For 11 crystals that contain oxygen I computed the minimum direct gaps with PBE in CP2K 2026.2. The table gives the results. All structures come from an earlier relaxation with PBEsol. The mean atomic mass is not a calculated result but follows from the formula.

```
crystal    structure  minimum direct gap (eV)  mean atomic mass (u)
Ca2SiO4         Pnma                     4.47                 24.61
Ca6ZrO8        Fm-3m                     4.01                 30.65
MgN2O6          Pa-3                     3.89                 16.48
Sc2O3           C2/m                     3.83                 27.58
Ga2PbO4         Ama2                     3.49                 58.66
Zr2HfTiO8      P-42m                     3.45                 44.73
MgNb2O6     P2_12_12                     3.05                 34.01
ScTaPb2O6      Fm-3m                     2.56                 73.63
NbInO4         P-4m2                     2.33                 45.29
Hf2TiO6       I4/mmm                     1.54                 55.65
TiWO5             Pm                     1.48                 44.53
```

As a tendency, the crystals whose mean atomic mass is higher have a smaller minimum direct gap. One exception is Ga2PbO4: its mean atomic mass is higher than that of TiWO5 (58.66 u against 44.53 u), yet its minimum direct gap is larger (3.49 eV against 1.48 eV). I find a further exception in Hf2TiO6 and ScTaPb2O6. For Hf2TiO6 I get a mean atomic mass of 55.65 u and a minimum direct gap of 1.54 eV, whereas ScTaPb2O6, with the higher mean atomic mass of 73.63 u, has a minimum direct gap of 2.56 eV, which is larger. At the top of the range in minimum direct gap is Ca2SiO4 with 4.47 eV, at the bottom TiWO5 with 1.48 eV. With a mean atomic mass of 44.73 u for Zr2HfTiO8 and 44.53 u for TiWO5, the two are close, yet the minimum direct gap differs clearly: 3.45 eV against 1.48 eV. The mean minimum direct gap is 2.16 eV for the 3 crystals that contain titanium and 3.45 eV for the remaining ones.